# A table of maximum shift of a host atom and outward shift of the neighbours for point defects in crystals that contain germanium

Below are 14 point defects in crystals that contain germanium. For each one the table gives the maximum shift of a host atom and outward shift of the neighbours, as calculated with Tersoff in LAMMPS.

\begin{tabular}{lrrrr}
\hline
crystal & crystal structure & defect & max. shift of a host atom (Å) & mean outward shift of neighbours (Å) \\
\hline
SiGe & Cm & Ge vacancy (site 3 of 4), −2\% biaxial strain in the (11-20) plane, cell of 31 atoms & 1.18 & -0.470 \\
Si4Ge & R3m & Si vacancy (site 7 of 8), cell of 29 atoms & 1.13 & -0.455 \\
Si13Ge3 & R3m & Si vacancy (site 3 of 5), cell of 31 atoms & 0.83 & 0.188 \\
Si5Ge & Imm2 & Si vacancy (next to 4 Si), cell of 29 atoms & 0.59 & -0.101 \\
Si13Ge & R3m & Si vacancy (site 2 of 13), cell of 41 atoms & 0.58 & -0.073 \\
Si9Ge5 & R3m & Si vacancy (site 5 of 9), cell of 41 atoms & 0.27 & 0.169 \\
Si3Ge & Pmn2\_1 & Ge vacancy, +1.5\% biaxial strain in the (001) plane, cell of 31 atoms & 0.26 & 0.222 \\
SiGe2 & P3m1 & Si vacancy (site 2 of 2), cell of 23 atoms & 0.16 & 0.133 \\
Si3Ge5 & P-42m & Si vacancy (site 1 of 2), −1\% biaxial strain in the (001) plane, cell of 31 atoms & 0.15 & 0.153 \\
Si5Ge3 & P3m1 & Ge vacancy (site 3 of 3), cell of 31 atoms & 0.13 & 0.126 \\
Si7Ge & R3 & Ge-on-Si antisite (site 2 of 3), cell of 32 atoms & 0.05 & 0.044 \\
Si3Ge2 & Imm2 & Si-on-Ge antisite (next to 4 Ge), cell of 30 atoms & 0.04 & -0.033 \\
SiGe7 & Pmn2\_1 & Si-on-Ge antisite (site 5 of 7), cell of 32 atoms & 0.03 & -0.029 \\
SiGe3 & P3m1 & Ge-on-Si antisite, cell of 36 atoms & 0.03 & 0.032 \\
\hline
\end{tabular}

In this table, maximum shift of a host atom and outward shift of the neighbours show no clear relation to each other.